### Table: outward shift of the neighbours and maximum shift of a host atom for point defects in crystals that contain nitrogen

This table lists the outward shift of the neighbours and maximum shift of a host atom of 8 point defects in crystals that contain nitrogen. All values were calculated with PET-OMat-S in UPET 0.3.1.

```
crystal,crystal structure,defect,mean outward shift of neighbours (Å),max. shift of a host atom (Å)
Mg2SiSnN4,I-4,"Si-on-Sn antisite, cell of 40 atoms",-0.277,0.28
MgGaN,P4/nmm,"Ga-on-Mg antisite, cell of 24 atoms",-0.059,0.27
ZrHf3N4,Imm2,"Hf-on-Zr antisite, cell of 40 atoms",-0.023,0.02
W3Mo5N8,Cm,"W-on-Mo antisite (site 3 of 3), cell of 32 atoms",-0.008,0.02
Sc2Al2InN5,R-3m,"In vacancy, cell of 39 atoms",0.083,0.09
Ge2SiN4,I-42d,"Ge-on-Si antisite, cell of 28 atoms",0.094,0.09
SiGe2Sn3N8,Pm,"Sn-on-Ge antisite (site 1 of 2), cell of 28 atoms",0.141,0.18
GaIn2N3,P3m1,"In vacancy (site 1 of 4), cell of 35 atoms",0.150,0.21
```

Now compare outward shift of the neighbours and maximum shift of a host atom. In this table there is no clear relation between them.